The table lists gap between filled and empty levels, outward shift of the neighbours and maximum shift of a host atom for 14 selenium vacancies. We compute every value with PBEsol, running the unnamed code.

<table>
<tr><th>crystal</th><th>crystal structure</th><th>defect</th><th>gap between filled and empty levels (eV)</th><th>mean outward shift of neighbours (Å)</th><th>max. shift of a host atom (Å)</th></tr>
<tr><td>CaSeO4</td><td>I4_1/a</td><td>Se vacancy, cell of 23 atoms</td><td>0.1</td><td>−0.329</td><td>1.25</td></tr>
<tr><td>Zn4TeSe2S</td><td>I-42m</td><td>Se vacancy, cell of 31 atoms</td><td>1.5</td><td>−0.094</td><td>0.77</td></tr>
<tr><td>Cd7HgTe2Se6</td><td>Amm2</td><td>Se vacancy (site 4 of 4), cell of 31 atoms</td><td>0.7</td><td>−0.282</td><td>0.74</td></tr>
<tr><td>Cd3SeS2</td><td>Cm</td><td>Se vacancy (site 2 of 2), cell of 35 atoms</td><td>1.4</td><td>−0.340</td><td>0.70</td></tr>
<tr><td>Ga2CdSe4</td><td>I-4</td><td>Se vacancy, +3% biaxial strain in the (001) plane, cell of 34 atoms</td><td>1.4</td><td>−0.132</td><td>0.64</td></tr>
<tr><td>Zn2SeS</td><td>R3m</td><td>Se vacancy, cell of 27 atoms</td><td>2.1</td><td>−0.311</td><td>0.61</td></tr>
<tr><td>Cd4SeS3</td><td>P3m1</td><td>Se vacancy, cell of 31 atoms</td><td>1.1</td><td>−0.240</td><td>0.59</td></tr>
<tr><td>Zn2Cd3Se2S3</td><td>R3m</td><td>Se vacancy (next to 3 Cd and 1 Zn), cell of 29 atoms</td><td>1.1</td><td>−0.373</td><td>0.59</td></tr>
<tr><td>InBiSe3</td><td>–</td><td>Se vacancy (next to 3 Bi and 3 In), sheet, cell of 34 atoms</td><td>0.7</td><td>−0.030</td><td>0.27</td></tr>
<tr><td>Sn3Se5S</td><td>–</td><td>Se vacancy (site 2 of 5), sheet, cell of 26 atoms</td><td>0.1</td><td>0.206</td><td>0.25</td></tr>
<tr><td>Pb7Se2S5</td><td>C2/m</td><td>Se vacancy, cell of 27 atoms</td><td>0.2</td><td>−0.109</td><td>0.13</td></tr>
<tr><td>Pb7TeSe5S</td><td>R3m</td><td>Se vacancy (site 2 of 5), cell of 41 atoms</td><td>0.2</td><td>−0.094</td><td>0.11</td></tr>
<tr><td>Cd2SeS</td><td>P4/mmm</td><td>Se vacancy, cell of 31 atoms</td><td>0.0</td><td>0.032</td><td>0.08</td></tr>
<tr><td>PtSe2</td><td>–</td><td>Se vacancy, sheet, cell of 35 atoms</td><td>0.7</td><td>−0.023</td><td>0.08</td></tr>
</table>

The outward shift of the neighbours runs from −0.373 Å for the Se vacancy in Zn2Cd3Se2S3 up to 0.206 Å for the Se vacancy in Sn3Se5S. If we compare any two crystals, the one with the larger outward shift of the neighbours most often has the smaller maximum shift of a host atom. Not every pair follows it. The Se vacancy in Zn4TeSe2S has an outward shift of the neighbours of −0.094 Å and the Se vacancy in Zn2Cd3Se2S3 one of −0.373 Å, but the maximum shift of a host atom of the Se vacancy in Zn4TeSe2S is 0.77 Å, which is larger than the 0.59 Å of the Se vacancy in Zn2Cd3Se2S3.